The table below lists the longitudinal speed of sound, elastic constant C13, lattice parameter c and elastic constant C44 of 6 crystals of space group P6_3/mcm that contain tin, as calculated with PET-OMat-S in UPET.

```
crystal   longitudinal speed of sound (km/s)  C13 (GPa)  c (Å)  C44 (GPa)
Mn5Sn3                                  3.64         28   5.22         23
Lu5Sn3                                  3.74         34   6.37         46
La5Sn3                                  3.37         28   6.92         23
Zr5Sn3                                  4.72         40   5.79         43
Zr5AuSn3                                4.67         59   5.95         51
Th5Sn3                                  3.33         29   6.48         31
```

The table shows a broad tendency for the longitudinal speed of sound to follow the elastic constant C13: where the elastic constant C13 is higher, the longitudinal speed of sound is usually higher too. Th5Sn3 departs from this trend. Its elastic constant C13 is higher than that of Mn5Sn3 (29 GPa against 28 GPa), yet its longitudinal speed of sound is lower (3.33 km/s against 3.64 km/s). Within this set, the highest longitudinal speed of sound belongs to Zr5Sn3 (4.72 km/s), while the lowest longitudinal speed of sound is found for Th5Sn3 (3.33 km/s).